I used the unnamed code with r2SCAN+D3(BJ)-ATM to calculate the electron affinity and minimum direct gap of 8 films that contain arsenic. The table collects the results. For the structures I relied on a prior relaxation with PBE.

```json
[
  {"crystal": "Ga3As2P(100)", "crystal structure": "Imm2", "film": "6.0 Å", "electron affinity (eV)": 4.8, "minimum direct gap (eV)": 1.1},
  {"crystal": "AlInAs2(11-20)", "crystal structure": "R3m", "film": "8.4 Å", "electron affinity (eV)": 3.9, "minimum direct gap (eV)": 1.6},
  {"crystal": "Al5GaAs6(10-10)", "crystal structure": "P31m", "film": "18.2 Å", "electron affinity (eV)": 3.9, "minimum direct gap (eV)": 2.0},
  {"crystal": "Al2Ga3AsP4(11-20)", "crystal structure": "R3m", "film": "7.9 Å", "electron affinity (eV)": 4.1, "minimum direct gap (eV)": 1.9},
  {"crystal": "InAs(110)", "crystal structure": "–", "film": "13 Å, As at the surface", "electron affinity (eV)": 4.3, "minimum direct gap (eV)": 0.8},
  {"crystal": "Ga5As4P(11-20)", "crystal structure": "R3m", "film": "8.1 Å", "electron affinity (eV)": 3.9, "minimum direct gap (eV)": 1.7},
  {"crystal": "In3SbAs2(110)", "crystal structure": "–", "film": "13 Å, Sb at the surface", "electron affinity (eV)": 4.2, "minimum direct gap (eV)": 0.5},
  {"crystal": "In3As2P(110)", "crystal structure": "–", "film": "13 Å, P at the surface", "electron affinity (eV)": 4.4, "minimum direct gap (eV)": 0.8}
]
```

The minimum direct gap ranges from 0.5 eV for In3SbAs2(110) to 2.0 eV for Al5GaAs6(10-10). I find that a larger minimum direct gap usually goes with a smaller electron affinity here. One deviation concerns Ga3As2P(100) and In3SbAs2(110): with 1.1 eV against 0.5 eV, Ga3As2P(100) has the larger minimum direct gap, yet its electron affinity, 4.8 eV, is larger than the 4.2 eV of In3SbAs2(110). The tendency likewise fails for Al2Ga3AsP4(11-20) and AlInAs2(11-20). With 1.9 eV, Al2Ga3AsP4(11-20) has the larger minimum direct gap of the two (AlInAs2(11-20): 1.6 eV), and still its electron affinity of 4.1 eV is larger than the 3.9 eV of AlInAs2(11-20). The 3 crystals that contain aluminium have a mean minimum direct gap of 1.8 eV, the others one of 1.0 eV.